The table lists the distance to the site's neighbours and maximum atomic spin moment of 11 point defects in crystals that contain oxygen, calculated at the PBEsol level with the unnamed plane-wave code.

| crystal | crystal structure | defect | mean distance to neighbours (Å) | max. spin moment of an atom (μB) |
|---|---|---|---|---|
| SiO2 | C2/c | 4.17% Br | 2.50 | 0.131 |
| CaSnO3 | R-3 | 25% Ga | 2.03 | 0.158 |
| Sr2SnO4 | Cmce | Ga-doped, cell of 28 atoms | 1.99 | 0.176 |
| BaNiO2 | Cmcm | 25% Al | 1.86 | 0.365 |
| Mg2ZnO3 | P-3m1 | Cu-doped, cell of 36 atoms | 2.05 | 0.590 |
| PbTiO3 | P4mm | V-doped, cell of 40 atoms | 1.89 | 0.630 |
| TiO2 | P6_222 | Yb-doped, cell of 27 atoms | 2.06 | 0.943 |
| NiO | R-3m | Pb-doped, cell of 28 atoms | 2.39 | 1.333 |
| Ba2LaRuO6 | R-3 | S-doped, cell of 30 atoms | 2.33 | 1.657 |
| TaVO4 | Cmmm | 25% Cl | 2.47 | 1.801 |
| V2Mn2O7 | C2/m | Nb-doped, cell of 33 atoms | 1.86 | 3.718 |

The maximum atomic spin moment and the distance to the site's neighbours do not appear to be correlated in any systematic way for these crystals.